# Volume per atom and formation energy of crystals of space group Pmc2_1 from calculation

The following table reports calculated volume per atom and formation energy for 17 crystals of space group Pmc2_1, obtained with LDA in SIESTA. The mean atomic mass listed in the table is not a calculated quantity but follows directly from the chemical formula.

| crystal | volume per atom (Å³) | formation energy (eV/atom) | mean atomic mass (u) |
|---|---|---|---|
| TaIrSi2 | 14.102 | -0.3647 | 107.33 |
| MgCdTe2 | 33.037 | -0.5521 | 97.98 |
| FePdB2 | 8.748 | -0.2279 | 45.97 |
| Sn2TeS3 | 24.097 | -0.4544 | 76.87 |
| TaVGe4 | 15.573 | -0.1839 | 87.07 |
| InAlN2 | 12.485 | -1.0963 | 42.45 |
| MgZnSe2 | 24.030 | -0.9060 | 61.91 |
| Sn2SeS3 | 22.356 | -0.5555 | 68.76 |
| FeNiB2 | 7.530 | -0.4681 | 34.04 |
| PdPtSiGe | 15.214 | -0.5731 | 100.55 |
| VMoGe4 | 15.012 | -0.1964 | 72.90 |
| NiPtGe2 | 14.445 | -0.3810 | 99.76 |
| Li2BrCl | 21.428 | -1.9626 | 32.31 |
| GaInSbP | 26.274 | -0.1722 | 84.32 |
| TiIrSi2 | 13.669 | -0.6179 | 74.06 |
| AlInP2 | 22.498 | -0.3998 | 50.94 |
| PdPtSi2 | 14.562 | -0.6758 | 89.42 |

With a volume per atom of 33.037 Å³, MgCdTe2 stands at the upper end of the range, while FeNiB2, at 7.530 Å³, marks the lower end. No systematic correlation between the volume per atom and the mean atomic mass is apparent in these data.